Crystals that contain germanium: mean nearest-neighbour distance and density

Calculations with PBEsol in Quantum ESPRESSO supplied the mean nearest-neighbour distance and density shown for the 10 crystals that contain germanium in this table. No calculation lies behind the mean atomic mass, which is determined by the composition given in the formula. Calculations of this kind do not show whether all of these crystals can actually be made, and some of them exist only on paper.

```
crystal,mean atomic mass (u),mean nearest-neighbour distance (Å),density (g/cm³)
Hf3Ge2 (P4/mbm),136.1,2.68,12.341
Ta6WGe7 (C2/m),127.0,2.61,12.248
CsGeI3 (R3m),117.2,3.04,4.705
Ta3V3GaGe (R3),104.8,2.53,11.574
GeSb2Te2Se2 (R-3m),104.2,2.88,6.662
SiGe4Sn3 (P-43m),84.3,2.52,5.285
SiGe5Sn2 (I-42m),78.6,2.49,5.193
BaScGeF (P4/nmm),68.5,2.68,4.635
NiGe2 (fluorite),68.0,2.46,7.432
Ge3SnS4 (Pm),58.1,2.55,4.665
```

- The mean atomic mass and the density move largely in step, and a higher density is found mostly among the crystals whose mean atomic mass is higher.
- Among the crystals that break the pattern are CsGeI3 and NiGe2, where a higher mean atomic mass for CsGeI3 (117.2 u against 68.0 u) goes with a lower density (4.705 g/cm³ against 7.432 g/cm³).
- Since density is mean atomic mass over volume per atom, the larger volume per atom of CsGeI3, 41.38 Å³ compared with 15.19 Å³ in NiGe2, outweighs its heavier atoms and makes it the less dense crystal.